All values of work function and density of states near the Fermi level in this table come from LDA calculations performed with GPAW on 12 films with (110) faces. For every crystal, the structure entering these calculations had first been relaxed with r2SCAN.

| crystal | crystal structure | film | work function (eV) | DOS within 0.2 eV of the Fermi level (states/eV per atom) |
|---|---|---|---|---|
| Al2RhIr(110) | P4/mmm | 10.5 Å | 5.2 | 0.38 |
| NiIrSiGe(110) | Pmm2 | 6.8 Å | 4.9 | 0.44 |
| TiRu(110) | CsCl type | 6.5 Å | 4.8 | 0.77 |
| Ta2NbIr(110) | Heusler | 6.8 Å | 4.8 | 0.98 |
| V2In(110) | I4/mmm | 11.2 Å | 4.7 | 1.10 |
| AuSn(110) | CsCl type | 12.3 Å | 4.6 | 0.43 |
| MgGaNi2(110) | Heusler | 8.3 Å | 4.5 | 0.49 |
| TiTaSi4(110) | F222 | 8.3 Å | 4.4 | 0.57 |
| Zr3AlIn2(110) | P4/mmm | 6.5 Å | 4.0 | 1.12 |
| HfNbC2(110) | P4/mmm | 9.1 Å | 3.9 | 0.24 |
| ScS(110) | rock salt | 7.3 Å | 3.4 | 0.63 |
| ScH2(110) | fluorite | 6.7 Å | 2.6 | 0.29 |

The smallest work function is found for ScH2(110) (2.6 eV), the largest work function for Al2RhIr(110) (5.2 eV). Here the density of states near the Fermi level and the work function appear to be largely unrelated. A mean work function of 5.0 eV is found for the 3 entries that contain iridium, while the remaining entries give 4.1 eV.